The table lists surface energy and density of states near the Fermi level for 9 films with (10-10) faces that contain tin, calculated at the PBEsol level with GPAW.

| crystal | crystal structure | film | surface energy (J/m²) | DOS within 0.2 eV of the Fermi level (states/eV per atom) |
|---|---|---|---|---|
| ZnNiSn2(10-10) | P-3m1 | 3.6 Å | 0.901 | 0.68 |
| CoPdSn2(10-10) | P-3m1 | 6.8 Å | 1.248 | 0.66 |
| Ni6Cu2AuSn3(10-10) | P-3m1 | 3.6 Å | 1.662 | 0.63 |
| CuAuSn2(10-10) | P-3m1 | 7.3 Å | 0.861 | 0.58 |
| Cu3AuSn4(10-10) | P-3m1 | 7.2 Å | 0.915 | 0.53 |
| GeSn2C(10-10) | P6_3mc | 10.1 Å | 0.607 | 0.51 |
| PtSn(10-10) | NiAs type | 7.1 Å | 1.103 | 0.51 |
| IrSn(10-10) | NiAs type | 10.4 Å | 1.386 | 0.46 |
| PdPt2Sn6(10-10) | P-3m1 | 15.7 Å | 0.942 | 0.46 |

Across the table, the density of states near the Fermi level gives little indication of the surface energy.